# Calculated effective hole mass and band gap for crystals of space group Pm that contain nitrogen

Calculated with PBEsol in VASP: effective hole mass and band gap of 8 crystals of space group Pm that contain nitrogen. Mean atomic mass is a property of the formula, not a result of these runs. Measured band gaps are usually larger than those calculated with PBEsol.

```
crystal        hole mass (mₑ)  band gap (eV)  mean atomic mass (u)
ScAlN2                   0.46          0.646                  25.0
La8Te3Se3N4              0.82          0.665                  99.3
ScGaIn2N4                0.40          0.967                  50.0
ScAl3In4N8               0.59          1.014                  43.6
Al3Ga2In3N8              0.45          1.111                  42.3
Mg2ZnAl2Si3N8            0.97          2.113                  22.8
Sc3Al3GaBN8              1.57          2.377                  25.5
HfSi5N8                  1.18          2.896                  30.8
```

HfSi5N8 has the largest band gap in the table, 2.896 eV. ScAlN2 has the smallest, 0.646 eV. As a rule, where the band gap is larger, the effective hole mass is larger too. The tendency does not always hold. For Al3Ga2In3N8, the band gap is larger than for La8Te3Se3N4 (1.111 eV against 0.665 eV), and still its effective hole mass is smaller (0.45 mₑ against 0.82 mₑ).